Calculations with PBEsol in Quantum ESPRESSO gave the linear thermal expansion coefficient at 300 K, heat capacity at 300 K and minimum optical phonon frequency shown here for 15 crystals that contain germanium.

| crystal | linear thermal expansion at 300 K (×10⁻⁶/K) | isobaric heat capacity at 300 K (J/(K·mol of atoms)) | min. optical phonon at Γ (cm⁻¹) |
|---|---|---|---|
| GeSiC2 (P-4m2) | 2.8 | 15.1 | 281.24 |
| Si7Ge (P-4m2) | 2.9 | 20.4 | 99.26 |
| SiGe (Imm2) | 3.7 | 21.7 | 93.54 |
| ZnGeN2 (R3m) | 4.8 | 18.3 | 119.49 |
| Si2GeSnO8 (Cmmm) | 4.9 | 16.6 | 154.28 |
| SiGe3O8 (Immm) | 5.4 | 16.7 | 164.72 |
| MgGeN2 (R3m) | 5.4 | 17.7 | 150.84 |
| CdGeN2 (R3m) | 5.6 | 19.5 | 82.78 |
| GeO2 (Pa-3) | 6.5 | 17.7 | 177.01 |
| LaGe (Pnma) | 10.7 | 25.1 | 69.62 |
| YGe (Cmcm) | 10.9 | 24.5 | 108.59 |
| CaScGeH (P-6m2) | 12.0 | 20.8 | 88.81 |
| CaGe2 (R-3m) | 12.3 | 24.1 | 143.73 |
| BaGe (Cmcm) | 15.0 | 25.0 | 70.97 |
| Mg2Ge (antifluorite) | 15.5 | 23.6 | 215.72 |

A higher minimum optical phonon frequency mostly goes with a lower heat capacity at 300 K in this set. Against the trend, CaGe2, although its minimum optical phonon frequency (143.73 cm⁻¹) is higher than that of CdGeN2 (82.78 cm⁻¹), has a heat capacity at 300 K of 24.1 J/(K·mol of atoms), which is higher than the 19.5 J/(K·mol of atoms) of CdGeN2. The highest minimum optical phonon frequency in the table belongs to GeSiC2 (281.24 cm⁻¹), the lowest minimum optical phonon frequency to LaGe (69.62 cm⁻¹).